Films that contain yttrium: mean nearest-neighbour distance, ionisation energy, electron affinity and band gap

We begin with a table of 13 films that contain yttrium and their mean nearest-neighbour distance, ionisation energy, electron affinity and band gap. The values come from calculations with PBEsol, carried out in Quantum ESPRESSO.

```
crystal	crystal structure	film	mean nearest-neighbour distance (Å)	ionisation energy (eV)	electron affinity (eV)	band gap (eV)
YScN2(010)	C2/m	6.6 Å	2.12	3.061	2.2	0.89
YN(001)	rock salt	9.7 Å	2.33	3.227	3.1	0.15
Y2ScInN4(11-20)	R3m	8.4 Å	2.21	3.368	2.7	0.71
Y2Sc2InN5(010)	Immm	7.0 Å	2.26	3.717	3.1	0.66
La3YO6(11-20)	P3m1	5.8 Å	2.22	3.808	1.3	2.51
LaYO3(11-20)	P-3m1	5.7 Å	2.23	3.872	1.5	2.40
YCrO3(100)	Pnma	11.1 Å	1.99	3.913	3.5	0.38
YTeF(100)	P4/nmm	12.2 Å	2.52	4.497	3.7	0.79
LiYO2(010)	P2_1/c	15.2 Å	1.97	4.563	1.5	3.04
Ba2YTaO6(110)	Fm-3m	8.9 Å	2.14	5.338	3.0	2.34
Y2Si2O7(110)	C2/m	10.7 Å	1.74	6.358	2.1	4.28
Y6Sc3Al3Se4O14(11-20)	–	8 Å, Se at the surface	2.05	6.744	4.2	2.52
YVO4(100)	I4_1/amd	10.7 Å	1.79	7.316	4.5	2.77
```

The band gap and the mean nearest-neighbour distance tend to move in opposite directions: where the band gap is larger, the mean nearest-neighbour distance is mostly smaller. The tendency is not without exceptions. Compare LaYO3(11-20) with YCrO3(100): the band gap of LaYO3(11-20), 2.40 eV, is larger than the 0.38 eV of YCrO3(100), and yet the mean nearest-neighbour distance of LaYO3(11-20), 2.23 Å, is larger than that of YCrO3(100), 1.99 Å. The mean nearest-neighbour distance of YTeF(100), 2.52 Å, is the largest in the table, while that of Y2Si2O7(110), 1.74 Å, is the smallest.